Crystals of four elements: mean nearest-neighbour distance and bulk modulus

Here, 8 crystals of four elements are listed with their mean nearest-neighbour distance and bulk modulus. Each value was computed with PBEsol in VASP 6.6.1.

<table>
<tr><th>crystal</th><th>structure</th><th>mean nearest-neighbour distance (Å)</th><th>bulk modulus (GPa)</th></tr>
<tr><td>Ba2CdSe2F2</td><td>P-4m2</td><td>2.64</td><td>50.06</td></tr>
<tr><td>Sr2TiMnO6</td><td>Fm-3m</td><td>2.06</td><td>189.15</td></tr>
<tr><td>GaIn3SbP3</td><td>Pmm2</td><td>2.50</td><td>60.87</td></tr>
<tr><td>ZnSiAsP</td><td>I2_12_12_1</td><td>2.31</td><td>83.40</td></tr>
<tr><td>HgGeTeS</td><td>P4/mmm</td><td>2.83</td><td>64.87</td></tr>
<tr><td>ZrTiCo2P2</td><td>P-4m2</td><td>2.38</td><td>190.49</td></tr>
<tr><td>GaIn3SbP3</td><td>Pm</td><td>2.50</td><td>60.62</td></tr>
<tr><td>Cs2NaYBr6</td><td>Fm-3m</td><td>3.01</td><td>17.59</td></tr>
</table>

Most crystals with a larger mean nearest-neighbour distance show a lower bulk modulus. This does not have to hold for every pair. One exception can be seen when HgGeTeS is compared with GaIn3SbP3 (Pm). HgGeTeS has the larger mean nearest-neighbour distance, 2.83 Å against 2.50 Å. But its bulk modulus is higher, 64.87 GPa against 60.62 GPa. Of all crystals in the table, ZrTiCo2P2 has the highest bulk modulus, at 190.49 GPa. Cs2NaYBr6 has the lowest bulk modulus, at 17.59 GPa.